**Calculated gap between filled and empty levels and maximum shift of a host atom for point defects in crystals that contain zirconium**

For 8 point defects in crystals that contain zirconium, gap between filled and empty levels and maximum shift of a host atom were calculated with rVV10 in the unnamed plane-wave code. The table sums up what came out.

| crystal | crystal structure | defect | gap between filled and empty levels (eV) | max. shift of a host atom (Å) |
|---|---|---|---|---|
| ZrSnS4 | P2/m | S vacancy (next to 2 Sn and 1 Zr), cell of 23 atoms | 0.5 | 0.455 |
| Zr2Hf3SeS9 | Cm | Hf vacancy (next to 5 S and 1 Se), cell of 29 atoms | 1.0 | 0.959 |
| Zr3TiSe3S5 | P3m1 | Ti-on-Zr antisite (site 3 of 3), cell of 36 atoms | 0.2 | 0.114 |
| ZrTiS4 | P-3m1 | Zr-on-Ti antisite, cell of 24 atoms | 0.3 | 0.092 |
| ZrSnSe2S2 | P3m1 | Sn-on-Se antisite (next to 3 Sn), cell of 24 atoms | 0.0 | 0.122 |
| Zr4Te3Se3S2 | P3m1 | Zr vacancy (site 1 of 4), cell of 47 atoms | 0.0 | 0.406 |
| ZrI2Cl2 | P2/c | I vacancy, cell of 29 atoms | 0.6 | 0.679 |
| ZrHf3S8 | C2/m | Hf vacancy (site 2 of 2), cell of 23 atoms | 1.0 | 0.841 |

For maximum shift of a host atom, the range runs from 0.092 Å for the Zr-on-Ti antisite in ZrTiS4 up to 0.959 Å for the Hf vacancy in Zr2Hf3SeS9. In most cases a larger maximum shift of a host atom goes along with a larger gap between filled and empty levels. The trend breaks for the Zr vacancy in Zr4Te3Se3S2 and the Zr-on-Ti antisite in ZrTiS4. With 0.406 Å against 0.092 Å, the maximum shift of a host atom of the Zr vacancy in Zr4Te3Se3S2 is larger, while its gap between filled and empty levels of 0.0 eV is smaller than the 0.3 eV of the Zr-on-Ti antisite in ZrTiS4.